# Computed volume per atom and Debye temperature of crystals that contain nitrogen

This memo covers 13 crystals that contain nitrogen. For each one the table gives volume per atom and Debye temperature, as calculated with PBEsol in VASP.

| crystal | structure | volume per atom (Å³) | elastic Debye temperature (K) |
|---|---|---|---|
| Pd2NCl | P-4m2 | 14.9 | 251 |
| Sr3BiN | Pm-3m | 27.8 | 283 |
| Y2GaInN4 | P2/m | 12.6 | 443 |
| Sc3TlN | Pm-3m | 17.3 | 457 |
| BaTaNO2 | P4mm | 13.9 | 461 |
| Zn2GeSnN4 | Pc | 12.4 | 508 |
| HfNbNO3 | P2_1 | 11.0 | 546 |
| Al6P5N | P31m | 18.3 | 559 |
| Sc3In2N5 | Immm | 11.8 | 648 |
| LuTi3N4 | Pm-3m | 10.2 | 746 |
| YSc5N6 | P4/mmm | 11.8 | 827 |
| TiMoN2 | Pmm2 | 9.6 | 894 |
| AlBN2 | P3m1 | 8.2 | 1071 |

For Debye temperature, the range runs from 251 K for Pd2NCl up to 1071 K for AlBN2. Sorting by Debye temperature mostly sorts by volume per atom in reverse: crystals with a higher Debye temperature generally show a smaller volume per atom. Al6P5N goes against this: its Debye temperature is higher than that of Y2GaInN4 (559 K against 443 K), yet its volume per atom is larger (18.3 Å³ against 12.6 Å³). As usual with this kind of calculation, it is not clear that every crystal here can be made. Some exist only on paper.